## Mean nearest-neighbour distance and surface energy of films that contain oxygen

Logged here are 16 films that contain oxygen with their mean nearest-neighbour distance and surface energy, computed at the MACE-MPA-0+D3(BJ) level using MACE.

\begin{tabular}{lrrrr}
\hline
crystal & crystal structure & film & mean nearest-neighbour distance (Å) & surface energy (J/m²) \\
\hline
GaBiO3(001) & C2/m & 6.9 Å & 2.055 & 0.68 \\
ZnSnO3(001) & C2/m & 12.0 Å & 1.969 & 0.88 \\
TiGe2O6(001) & C2 & 11.6 Å & 1.755 & 0.89 \\
BiSbO4(010) & Cmmm & 3.7 Å & 2.094 & 0.90 \\
YTaO4(010) & P2/c & 11.1 Å & 1.970 & 0.92 \\
MgBeO2(11-20) & P3m1 & 7.6 Å & 1.682 & 0.94 \\
ZrHfO4(010) & P2\_1/m & 3.6 Å & 2.003 & 1.16 \\
Mg2Ge3O8(100) & C2/m & 14.6 Å & 1.903 & 1.23 \\
ZrO2(100) & P4\_2/mnm & 9.8 Å & 2.029 & 1.33 \\
LiNbO3(11-20) & R3c & 7.8 Å & 1.901 & 1.33 \\
SrCaTi2O6(100) & I-42m & 8.2 Å & 1.999 & 1.34 \\
SnO2(100) & rutile & 4.8 Å & 2.037 & 1.41 \\
MgZnO2(010) & Cm & 8.3 Å & 1.938 & 1.48 \\
LiTaO3(11-20) & R3c & 7.7 Å & 1.907 & 1.59 \\
Sc6TeO12(10-11) & R-3 & 11.8 Å & 1.976 & 1.63 \\
ScInO3(11-20) & P3m1 & 6.7 Å & 2.063 & 1.65 \\
\hline
\end{tabular}

For surface energy, the extremes are ScInO3(11-20) at 1.65 J/m² and GaBiO3(001) at 0.68 J/m², the former being the highest and the latter the lowest in the set. In this table there is no clear relation between surface energy and mean nearest-neighbour distance.